For 8 crystals that contain zirconium, the volume per atom and density of states near the Fermi level were calculated with r2SCAN using GPAW 26.7.0, and the table gives the results. Unlike the other columns, the mean atomic mass follows directly from the formula.

<table>
<tr><th>crystal</th><th>volume per atom (Å³)</th><th>mean atomic mass (u)</th><th>DOS within 0.2 eV of the Fermi level (states/eV per atom)</th></tr>
<tr><td>ZrH2 (fluorite)</td><td>9.2</td><td>31.08</td><td>0.443</td></tr>
<tr><td>ZrWMo2N4 (P2/m)</td><td>10.5</td><td>65.37</td><td>0.447</td></tr>
<tr><td>ZrCr2 (cubic Laves)</td><td>15.0</td><td>65.07</td><td>0.603</td></tr>
<tr><td>ZrHfRu4Si4 (P4/mmm)</td><td>15.5</td><td>78.63</td><td>0.360</td></tr>
<tr><td>Zr3WSi2Ge2 (Pm)</td><td>17.2</td><td>82.37</td><td>0.478</td></tr>
<tr><td>ZrCd3 (I4/mmm)</td><td>20.9</td><td>107.11</td><td>0.432</td></tr>
<tr><td>Zr2InSi (P6_3/mmc)</td><td>22.4</td><td>81.34</td><td>0.540</td></tr>
<tr><td>ZrTe (Pnma)</td><td>24.7</td><td>109.41</td><td>0.389</td></tr>
</table>

Crystals with a higher mean atomic mass mostly have a larger volume per atom as well. Compare ZrWMo2N4 with ZrCr2: the mean atomic mass is 65.37 u against 65.07 u, while the volume per atom is 10.5 Å³ against 15.0 Å³, so ZrWMo2N4 has the smaller volume per atom despite the higher mean atomic mass. The volume per atom ranges from 9.2 Å³ for ZrH2 to 24.7 Å³ for ZrTe.